**The volume per atom, elastic constant C12 and elastic constant C11 of crystals with the bcc structure from calculation**

For 8 crystals with the bcc structure, the volume per atom, elastic constant C12 and elastic constant C11 listed in the table are results of calculations carried out with SevenNet 0.13.0 at the SevenNet-l3i5 level.

```
crystal  volume per atom (Å³)  C12 (GPa)  C11 (GPa)
Sr                      51.62       15.7        8.2
Ca                      41.95       16.5       12.7
Sn                      27.88       48.5       41.4
Li                      20.12       12.1       10.6
Nb                      18.31      150.4      228.1
Au                      18.29      128.0      113.7
Fe                      11.48       87.3      134.7
Mn                      11.01      231.4      209.2
```

On the whole, the elastic constant C11 and the volume per atom move in opposite directions: where the elastic constant C11 is higher, the volume per atom is usually smaller. One departure from the trend concerns Nb and Fe. Although the elastic constant C11 of Nb is higher, at 228.1 GPa compared with 134.7 GPa, its volume per atom is larger, 18.31 Å³ against 11.48 Å³. The volume per atom spans the range from 11.01 Å³ for Mn to 51.62 Å³ for Sr.